### Bismuth-doped crystals and their calculated change in volume per atom and distance to the site's neighbours

The table below lists the change in volume per atom and distance to the site's neighbours of 16 bismuth-doped crystals, all calculated with MACE-MPA-0 in MACE.

```
crystal      crystal structure                                                              defect  change in volume (%)  mean distance to neighbours (Å)
SiGe2Sn                    R3m  Bi-doped, +3% biaxial strain in the (0001) plane, cell of 28 atoms                 0.336                            2.736
Nb4Co4Sn3Pb              P-43m                                          Bi-doped, cell of 24 atoms                 0.488                            2.591
BaCaSb4                     Pm                                          Bi-doped, cell of 24 atoms                 0.750                            3.035
GeSn                      P3m1                                          Bi-doped, cell of 24 atoms                 0.881                            2.911
MnCo2Sn                Heusler                                          Bi-doped, cell of 32 atoms                 1.062                            2.629
InS                       Pnnm                                          Bi-doped, cell of 32 atoms                 1.098                            2.780
Ge3Sn3N8                   P-6                                          Bi-doped, cell of 28 atoms                 1.597                            2.175
Hf2CN                    P-3m1                                          Bi-doped, cell of 36 atoms                 1.654                            2.474
ZrO2                    P2_1/c                                          Bi-doped, cell of 48 atoms                 1.865                            2.353
ZnS                        R3m                                          Bi-doped, cell of 40 atoms                 1.976                            2.589
SiGe2Pb                  P-4m2                                          Bi-doped, cell of 32 atoms                 3.152                            2.769
SiGe3C4                  P-43m                                          Bi-doped, cell of 32 atoms                 3.684                            2.247
Y2Si2O7                   C2/m                                          Bi-doped, cell of 33 atoms                 4.018                            2.135
MgSiO3                     R-3                                          Bi-doped, cell of 40 atoms                 5.006                            2.320
GeO2                      Pbcn                                          Bi-doped, cell of 24 atoms                 6.684                            2.141
TiO2                  P4_2/mnm                                          Bi-doped, cell of 24 atoms                11.910                            2.281
```

As a rule, though not always, a crystal with a larger distance to the site's neighbours has a smaller change in volume per atom. Bi-doped InS and Bi-doped Nb4Co4Sn3Pb show that the rule can fail. The distance to the site's neighbours is larger for Bi-doped InS (2.780 Å) than for Bi-doped Nb4Co4Sn3Pb (2.591 Å), whereas the change in volume per atom is larger for Bi-doped InS (1.098 %) than for Bi-doped Nb4Co4Sn3Pb (0.488 %).

Bi-doped SiGe3C4 and Bi-doped TiO2 have nearly the same distance to the site's neighbours (2.247 Å and 2.281 Å), but clearly different values of change in volume per atom, 3.684 % and 11.910 %. Of the crystals listed, Bi-doped TiO2 has the largest change in volume per atom, 11.910 %, and Bi-doped SiGe2Sn the smallest, 0.336 %. The mean change in volume per atom is 5.897 % for the 5 crystals that contain oxygen and 1.516 % for all other crystals in the table.